## Calculated band gap and effective electron mass of crystals of space group Cm that contain phosphorus

The following values of band gap and effective electron mass were calculated for 7 crystals of space group Cm that contain phosphorus with PBE, using GPAW. The calculations used structures previously relaxed with PBEsol. The mean atomic mass is derived from the formula of each crystal and is not a calculated quantity.

| crystal | band gap (eV) | electron mass (mₑ) | mean atomic mass (u) |
|---|---|---|---|
| AlSbP2 | 0.393 | 0.253 | 53 |
| Ga3In3As2P4 | 0.428 | 0.053 | 69 |
| Al6Sb3As2P | 0.464 | 0.121 | 59 |
| Ga5InAs2P4 | 0.880 | 0.087 | 61 |
| AlGaIn4P6 | 1.064 | 0.097 | 62 |
| Ga2InP3 | 1.178 | 0.188 | 58 |
| Al3Ga2InP6 | 1.520 | 0.347 | 43 |

- At 0.347 mₑ, the effective electron mass of Al3Ga2InP6 is the largest in the set. That of Ga3In3As2P4, 0.053 mₑ, is the smallest.
- Across the table, the mean atomic mass generally falls as the effective electron mass rises.
- AlGaIn4P6 and Ga5InAs2P4 run against this tendency: AlGaIn4P6 has the larger effective electron mass (0.097 mₑ against 0.087 mₑ), yet its mean atomic mass is higher (62 u against 61 u).
- The 3 crystals that contain arsenic have a mean effective electron mass of 0.087 mₑ, the others one of 0.221 mₑ.

Some of these crystals exist only on paper, and calculations of this type do not tell whether all of them can be made.